### Volume per atom, formation energy and density in a set of crystals of four elements

The following table contains calculated values: the volume per atom, formation energy and density of 14 crystals of four elements, obtained with PBEsol in VASP.

```
crystal	structure	volume per atom (Å³)	formation energy (eV/atom)	density (g/cm³)
HfTi3C2N2	Pmm2	10.2	-1.4730	7.601
TiRuPb2O6	I4/m	12.1	-1.7383	9.070
LuScPCl	R3m	19.7	-1.5120	6.038
WSiC2O8	Pm	10.9	-1.2282	4.635
MgZn2Cd3Te6	P31m	31.9	-0.4443	5.452
BaGeH2O4	I-42d	12.5	-1.9501	4.577
La2SnPbS6	P2_1/c	24.5	-1.2407	5.406
TiCdSb2S6	R3	22.2	-0.6107	4.457
Li2Mg2PN	R3m	13.8	-0.6161	2.149
Sc2CuAgS4	I-42m	21.6	-1.1382	3.739
Hf2NbVO8	Pmm2	10.3	-3.0259	8.448
Si6GeSn4C	Pc	21.8	0.2017	4.614
InBSbAs	Pmm2	22.6	0.2985	5.930
Ti2TaVS8	Cmm2	18.7	-1.0602	4.328
```

The formation energy ranges from −3.0259 eV/atom for Hf2NbVO8 to 0.2985 eV/atom for InBSbAs. On the whole, the crystals with the larger volume per atom are also those with the higher formation energy. La2SnPbS6 and Li2Mg2PN form an exception: with volume per atom values of 24.5 Å³ and 13.8 Å³, the formation energy of La2SnPbS6 (−1.2407 eV/atom) is lower than that of Li2Mg2PN (−0.6161 eV/atom). With volume per atom values of 10.2 Å³ and 10.3 Å³, HfTi3C2N2 and Hf2NbVO8 are close in this respect. Their formation energies, −1.4730 eV/atom and −3.0259 eV/atom, are not.